Calculations with PBE in FLEUR gave the maximum atomic spin moment and density of states near the Fermi level of 10 crystals of space group P4/mmm that contain copper, which are listed in the table.

```json
[
  {"crystal": "MnCuAg2", "max. spin moment of an atom (μB)": 3.9, "DOS within 0.2 eV of the Fermi level (states/eV per atom)": 0.440},
  {"crystal": "MnZn2Cu", "max. spin moment of an atom (μB)": 2.8, "DOS within 0.2 eV of the Fermi level (states/eV per atom)": 0.496},
  {"crystal": "MnCu3", "max. spin moment of an atom (μB)": 3.5, "DOS within 0.2 eV of the Fermi level (states/eV per atom)": 0.525},
  {"crystal": "MnCuHg2", "max. spin moment of an atom (μB)": 3.8, "DOS within 0.2 eV of the Fermi level (states/eV per atom)": 0.602},
  {"crystal": "FeCu3", "max. spin moment of an atom (μB)": 2.6, "DOS within 0.2 eV of the Fermi level (states/eV per atom)": 0.621},
  {"crystal": "MnCd2Cu", "max. spin moment of an atom (μB)": 3.7, "DOS within 0.2 eV of the Fermi level (states/eV per atom)": 0.631},
  {"crystal": "Fe2NiCu", "max. spin moment of an atom (μB)": 2.7, "DOS within 0.2 eV of the Fermi level (states/eV per atom)": 0.744},
  {"crystal": "Ti2AlCu", "max. spin moment of an atom (μB)": 0.4, "DOS within 0.2 eV of the Fermi level (states/eV per atom)": 1.040},
  {"crystal": "AlNi6Cu", "max. spin moment of an atom (μB)": 0.4, "DOS within 0.2 eV of the Fermi level (states/eV per atom)": 1.075},
  {"crystal": "Co7Cu", "max. spin moment of an atom (μB)": 1.7, "DOS within 0.2 eV of the Fermi level (states/eV per atom)": 1.107}
]
```

The 5 crystals that contain manganese averaged 3.5 μB in maximum atomic spin moment, while all other crystals averaged 1.6 μB. A larger maximum atomic spin moment tended to go with a lower density of states near the Fermi level in this table. MnCuHg2 and MnZn2Cu did not fit this. The maximum atomic spin moment of MnCuHg2 was larger (3.8 μB against 2.8 μB), but its density of states near the Fermi level, 0.602 states/eV per atom, was higher than the 0.496 states/eV per atom of MnZn2Cu.